Listed below are 8 crystals that contain titanium together with their net spin moment per atom, volume per atom and density, as calculated with PBEsol using VASP 6.6.1. The mean atomic mass requires no calculation, since it is determined by the formula alone.

```
crystal            net moment per atom (μB)  volume per atom (Å³)  density (g/cm³)  mean atomic mass (u)
NaGdTi2O6 (I-42m)                      0.70                  11.0             5.60                    37
TiF3 (ReO3 type)                       0.25                  14.9             2.92                    26
TiCr2MoN4 (P2/m)                       0.50                   9.0             7.00                    38
TiFe2PbO6 (R3)                         0.00                  11.2             6.87                    46
HfTi2VO8 (Cmm2)                        0.08                  10.7             5.87                    38
TiCoNiRu (F-43m)                       0.66                  12.4             8.89                    67
TiCr3Cu2S8 (R-3m)                      0.57                  16.5             4.24                    42
La3TiO6 (P-62m)                        0.07                  19.8             4.70                    56
```

No clear trend connects the net spin moment per atom with the mean atomic mass among these crystals. Of the crystals in the table, 4 contain oxygen. Their mean net spin moment per atom is 0.21 μB, against 0.49 μB for the others.